### Change in volume per atom and distance to the site's neighbours across a set of gallium-doped crystals

We start from 9 gallium-doped crystals. For each of them the table gives the change in volume per atom and distance to the site's neighbours, calculated at the CHGNet 0.3.0 level with the chgnet package.

| crystal | crystal structure | defect | change in volume (%) | mean distance to neighbours (Å) |
|---|---|---|---|---|
| Cd2SnSe3 | P-3m1 | Ga-doped, cell of 24 atoms | −2.2 | 2.8042 |
| Si11Sn | P-4m2 | Ga-doped, cell of 48 atoms | −1.1 | 2.4446 |
| ZnS | zinc blende | Ga-doped, cell of 32 atoms | 0.3 | 2.3237 |
| ZrTiPb2O6 | I4mm | Ga-doped, cell of 30 atoms | −1.4 | 2.0451 |
| NiO | R-3m | Ga-doped, cell of 28 atoms | 0.7 | 2.0388 |
| MgZn4O5 | R3m | Ga-doped, cell of 30 atoms | −0.1 | 1.8994 |
| Si5GeN8 | Cc | Ga-doped, cell of 28 atoms | 2.7 | 1.8938 |
| B4C | R-3m | Ga-doped, cell of 60 atoms | 1.2 | 1.8884 |
| LuScSi2O7 | C2 | Ga-doped, cell of 44 atoms | 1.4 | 1.8429 |

Of the crystals in the table, Ga-doped Si5GeN8 has the largest change in volume per atom, 2.7 %, and Ga-doped Cd2SnSe3 has the smallest, −2.2 %. Crystals with a larger change in volume per atom mostly have a smaller distance to the site's neighbours, although this is a tendency rather than a strict rule. The tendency does not hold for Ga-doped Si11Sn and Ga-doped ZrTiPb2O6. The change in volume per atom of Ga-doped Si11Sn is larger, −1.1 % against −1.4 %, but its distance to the site's neighbours, 2.4446 Å, is larger than that of Ga-doped ZrTiPb2O6, 2.0451 Å.